Elastic constant C11, mean nearest-neighbour distance and longitudinal speed of sound calculated for crystals that contain tin

Below are the calculated elastic constant C11, mean nearest-neighbour distance and longitudinal speed of sound of 14 crystals that contain tin. All values come from MACE-MPA-0 calculations in MACE 0.3.16.

| crystal | structure | C11 (GPa) | mean nearest-neighbour distance (Å) | longitudinal speed of sound (km/s) |
|---|---|---|---|---|
| Si7Sn5 | P3m1 | 100.5 | 2.5036 | 4.9 |
| ZrSnTe | P4/nmm | 135.3 | 3.0062 | 4.5 |
| Sr3Nb2SnO9 | P4/mmm | 288.7 | 2.2111 | 6.5 |
| Ag5Sn | R32 | 91.4 | 2.9761 | 3.1 |
| Ge2Sn5C3 | R3m | 92.8 | 2.2206 | 3.6 |
| CuAuSnBi | P3m1 | 88.8 | 2.7343 | 2.9 |
| Ba3ZrSn2O9 | P-3m1 | 244.3 | 2.2654 | 6.1 |
| Li4ZnAg2Sn | R3m | 84.7 | 2.7534 | 3.6 |
| LiPdSn2 | Heusler | 83.7 | 2.9507 | 3.4 |
| Ag3Pd3Sn2 | P-6m2 | 134.5 | 2.8938 | 3.6 |
| Si9SnC2 | P3 | 119.2 | 2.0239 | 6.0 |
| Sn5C3 | P-43m | 129.6 | 2.3285 | 4.8 |
| Ni3Ag3Sn2 | P-6m2 | 132.3 | 2.7681 | 3.9 |
| Mg4SiSn3N8 | P3m1 | 217.1 | 1.9560 | 6.7 |

In general, the longitudinal speed of sound is higher where the elastic constant C11 is higher. The tendency fails for Ag3Pd3Sn2 and Si7Sn5. Although Ag3Pd3Sn2 has the higher elastic constant C11, 134.5 GPa against 100.5 GPa, its longitudinal speed of sound of 3.6 km/s is lower than the 4.9 km/s of Si7Sn5. The same holds for ZrSnTe relative to Si9SnC2: the elastic constant C11 is higher for ZrSnTe (135.3 GPa vs. 119.2 GPa), whereas the longitudinal speed of sound is lower (4.5 km/s vs. 6.0 km/s). Of the crystals listed, Mg4SiSn3N8 has the highest longitudinal speed of sound (6.7 km/s) and CuAuSnBi the lowest (2.9 km/s). Crystals that contain silicon, 3 in this table, reach a mean longitudinal speed of sound of 5.9 km/s. The remaining crystals have a mean of 4.2 km/s. Calculations of this kind cannot tell whether each of these crystals can be prepared, and some of them exist only on paper.